**Worked example: ionisation energy, band gap and electron affinity for films with (100) faces**

The ionisation energy, band gap and electron affinity of 8 films with (100) faces are given below. These values come from calculations with PBE0@PBE in GPAW. The crystal structures were relaxed beforehand with PBE.

| crystal | crystal structure | film | ionisation energy (eV) | band gap (eV) | electron affinity (eV) |
|---|---|---|---|---|---|
| AlIn2As3(100) | I-4m2 | 8.5 Å | 5.7 | 2.2 | 3.513 |
| Al2Ga3As5(100) | Imm2 | 8.1 Å | 5.9 | 2.4 | 3.452 |
| Ga3As2P(100) | Imm2 | 8.0 Å | 5.8 | 2.5 | 3.340 |
| YClO(100) | P4/nmm | 5.9 Å | 8.1 | 5.7 | 2.453 |
| ZrO2(100) | Pca2_1 | 8.0 Å | 8.7 | 6.3 | 2.401 |
| MgSiN2(100) | Pna2_1 | 5.3 Å | 6.1 | 4.2 | 1.893 |
| Na4ZrCO6(100) | C2 | 4.7 Å | 5.8 | 4.6 | 1.146 |
| BeO(100) | P4_2/mnm | 11.6 Å | 8.6 | 8.0 | 0.599 |

- Next we compare the ionisation energy with the band gap. Crystals with a higher ionisation energy mostly have a larger band gap as well.
- Al2Ga3As5(100) and Na4ZrCO6(100) run against this tendency. Although Al2Ga3As5(100) has the higher ionisation energy (5.9 eV, compared with 5.8 eV for Na4ZrCO6(100)), its band gap of 2.4 eV is smaller than the 4.6 eV of Na4ZrCO6(100).
- We now average the ionisation energy over two groups. For the 4 crystals that contain oxygen, the mean is 7.8 eV. For all others it is 5.9 eV.
- The ionisation energy hardly separates AlIn2As3(100) from Na4ZrCO6(100): 5.7 eV against 5.8 eV. The band gap separates them clearly: 2.2 eV against 4.6 eV.